**A table of computed formation energy, volume per atom and minimum optical phonon frequency for crystals that contain oxygen**

The table lists 9 crystals that contain oxygen with their formation energy, volume per atom and minimum optical phonon frequency. We calculated these values with SevenNet-0, using SevenNet.

| crystal | structure | formation energy (eV/atom) | volume per atom (Å³) | min. optical phonon at Γ (cm⁻¹) |
|---|---|---|---|---|
| ZrTiSn2O6 | P4/mmm | -2.2359 | 13.64 | -248 |
| SrCaNb2O6 | P4/mmm | -2.7342 | 13.47 | -79 |
| GaAg3O3 | R32 | -0.4969 | 15.31 | -112 |
| HfSnO4 | P-4m2 | -2.5301 | 11.67 | -39 |
| LuScO3 | P2/m | -3.5485 | 12.02 | 75 |
| ZrTi2Ge3O9 | P4/mmm | -1.9626 | 12.66 | -299 |
| MgO | P6_3/mmc | -2.6741 | 11.37 | 271 |
| ZrNbSn2O6 | P4/mmm | -2.0855 | 14.35 | -169 |
| SnCO4 | C2/m | -1.1272 | 14.04 | -198 |

Crystals with a higher formation energy tend to have a larger volume per atom. The trend is not strict. The trend does not hold for HfSnO4 and SrCaNb2O6. HfSnO4 has a formation energy of -2.5301 eV/atom, which is higher than the -2.7342 eV/atom of SrCaNb2O6. Its volume per atom of 11.67 Å³ is still smaller than the 13.47 Å³ of SrCaNb2O6. Among these crystals, the formation energy is highest for GaAg3O3 (-0.4969 eV/atom). It is lowest for LuScO3 (-3.5485 eV/atom). Negative entries in the phonon table denote imaginary frequencies. An imaginary frequency indicates that the structure is not stable in this form.